This table gives calculated minimum direct gap and density of states near the Fermi level for 6 single layers. The method is PBE, and the calculations were done in FLEUR. The structures were relaxed with a different method, PBEsol, before these calculations.

| crystal | minimum direct gap (eV) | DOS within 0.2 eV of the Fermi level (states/eV per atom) |
|---|---|---|
| TiS2 | 1.1 | 0.15 |
| WMoTe4 | 1.2 | 0.19 |
| TiSeS | 0.8 | 0.26 |
| ZrTeSe | 0.6 | 0.26 |
| MoSe2 | 1.6 | 0.37 |
| In2Te3 | 0.8 | 0.38 |

In2Te3 has the highest density of states near the Fermi level in the table, 0.38 states/eV per atom. The lowest density of states near the Fermi level belongs to TiS2, at 0.15 states/eV per atom. No clear trend links the densities of states near the Fermi level to the minimum direct gaps in these data.